## Computed density of states near the Fermi level, distance to the site's neighbours and change in volume per atom for niobium-doped crystals

The table lists the calculated density of states near the Fermi level, distance to the site's neighbours and change in volume per atom of 7 niobium-doped crystals, obtained with HSEsol in the unnamed code.

| crystal | crystal structure | defect | DOS within 0.4 eV of the Fermi level (states/eV per atom) | mean distance to neighbours (Å) | change in volume (%) |
|---|---|---|---|---|---|
| Ta15W | Pm-3m | Nb-doped, cell of 32 atoms | 1.018 | 2.864 | −0.033 |
| VRu | CsCl type | Nb-doped, cell of 32 atoms | 0.730 | 2.759 | 1.831 |
| TaPd3 | I4/mmm | Nb-doped, cell of 36 atoms | 0.278 | 2.756 | 0.013 |
| TiIr3 | Cu3Au type | Nb-doped, cell of 32 atoms | 0.479 | 2.708 | 0.485 |
| ZrB2 | P6/mmm | Nb-doped, cell of 24 atoms | 0.126 | 2.493 | −1.450 |
| Zr5C3N2 | R-3m | Nb-doped, cell of 30 atoms | 0.206 | 2.256 | −0.969 |
| TiC | rock salt | Nb-doped, cell of 54 atoms | 0.106 | 2.164 | 0.455 |

The distance to the site's neighbours is largest for Nb-doped Ta15W (2.864 Å) and smallest for Nb-doped TiC (2.164 Å). In general, the distance to the site's neighbours is larger for crystals whose density of states near the Fermi level is higher. Nb-doped TiIr3 runs against this tendency: its density of states near the Fermi level is higher than that of Nb-doped TaPd3 (0.479 states/eV per atom vs. 0.278 states/eV per atom), but its distance to the site's neighbours is smaller (2.708 Å vs. 2.756 Å).